The table below gives calculated band gaps for 8 crystals that contain oxygen, obtained with WC as implemented in GPAW. Mean atomic mass depends only on the formula, so it is listed as given rather than computed.

\begin{tabular}{lrrr}
\hline
crystal & structure & mean atomic mass (u) & band gap (eV) \\
\hline
HfO2 & P4\_2/mnm & 70.2 & 3.8 \\
Ta2O5 & Cmmm & 63.1 & 2.1 \\
CaCo2O4 & spinel & 31.7 & 1.0 \\
BaTiO3 & P4mm & 46.6 & 1.8 \\
BaTiO3 & R3m & 46.6 & 2.2 \\
Sr2ZrTiO6 & Fm-3m & 41.0 & 2.4 \\
AlGaO3 & R3c & 28.9 & 3.7 \\
CdO & CsCl type & 64.2 & 0.0 \\
\hline
\end{tabular}

Across these entries, band gap does not follow mean atomic mass in any obvious way. Of the crystals listed, CdO has the smallest band gap (0.0 eV) and HfO2 the largest (3.8 eV).